Bulk modulus, volume per atom and Young's modulus, crystals that contain arsenic

This table gives 11 crystals that contain arsenic with their bulk modulus, volume per atom and Young's modulus, calculated in UPET 0.3.1 with PET-OMat-S.

```
crystal,structure,bulk modulus (GPa),volume per atom (Å³),Young's modulus (GPa)
GaIn5Sb5As,Cm,38.53,34.2,50.0
In5Sb3As2,R3m,39.81,33.7,48.1
Al3In3Sb2AsP3,Pmm2,54.59,26.7,73.2
RuSbAs,Pmn2_1,127.06,19.5,194.0
AlInAsP,P3m1,61.58,24.9,83.3
Sc2AlGa4InAs8,Pm,54.88,25.9,54.5
Al4SbAs2P,Cm,64.30,24.4,93.2
Ta2AsP,Imm2,190.16,16.7,266.9
GaCdAsSe,R3m,49.44,26.6,63.3
AlGaInSbAs2,Pmm2,51.84,27.7,73.2
GaAs,NiAs type,73.90,19.7,33.0
```

- A higher bulk modulus generally goes with a smaller volume per atom here, though not in every case.
- Al3In3Sb2AsP3 and GaCdAsSe go against this: Al3In3Sb2AsP3 has the higher bulk modulus (54.59 GPa against 49.44 GPa) but the larger volume per atom (26.7 Å³ against 26.6 Å³).
- Mean volume per atom: 28.9 Å³ for the 6 crystals that contain indium, 21.4 Å³ for the others.
- Volume per atom is largest for GaIn5Sb5As (34.2 Å³) and smallest for Ta2AsP (16.7 Å³).